## Calculated values of outward shift of the neighbours, defect formation energy and maximum shift of a host atom for point defects in crystals that contain phosphorus

For 13 point defects in crystals that contain phosphorus, the table gives the outward shift of the neighbours, defect formation energy and maximum shift of a host atom. The values come from calculations with PBEsol, carried out in VASP.

\begin{tabular}{lrrrrr}
\hline
crystal & crystal structure & defect & mean outward shift of neighbours (Å) & defect formation energy (eV) & max. shift of a host atom (Å) \\
\hline
NbPO5 & P4/nmm & P vacancy, cell of 27 atoms & -0.19 & 15.9 & 0.4 \\
MgSiP2O8 & Amm2 & P vacancy (site 2 of 2), cell of 23 atoms & -0.09 & 12.9 & 0.4 \\
B6PN5 & R3 & B vacancy (site 4 of 4), cell of 47 atoms & 0.29 & 5.2 & 0.3 \\
AlGaIn2P4 & I-4 & In vacancy (site 1 of 2), cell of 31 atoms & 0.04 & 4.2 & 0.1 \\
Al2GaAs2P & P3m1 & Al-on-P antisite, cell of 24 atoms & 0.16 & 3.5 & 0.2 \\
Na6AsPS8 & P-4 & Na vacancy (site 3 of 4), cell of 31 atoms & 0.04 & 2.9 & 0.4 \\
Al4SbP3 & Cm & P-on-Al antisite (site 4 of 4), cell of 32 atoms & 0.04 & 2.8 & 0.1 \\
In6AsP5 & C222 & P vacancy (site 1 of 3), cell of 23 atoms & -0.17 & 2.4 & 0.7 \\
GaIn2As2P & P3m1 & P vacancy, cell of 23 atoms & -0.20 & 2.3 & 1.0 \\
GaIn2P3 & I-4m2 & Ga-on-P antisite (next to 2 Ga and 2 In), −1\% biaxial strain in the (001) plane, cell of 30 atoms & 0.04 & 2.2 & 0.2 \\
AlGa2As2P & P3m1 & As-on-Ga antisite (next to 4 As), cell of 24 atoms & 0.13 & 2.0 & 0.2 \\
P2O5 & Fdd2 & O vacancy (site 2 of 3), cell of 41 atoms & -0.22 & 1.5 & 0.3 \\
LiYAgP2 & Pmmm & Y-on-Li antisite, cell of 30 atoms & 0.14 & 0.6 & 0.2 \\
\hline
\end{tabular}

The maximum shift of a host atom and the defect formation energy show no clear relation in this table.

Only neutral defects are treated. The pure elements serve as the source and sink for the atoms exchanged.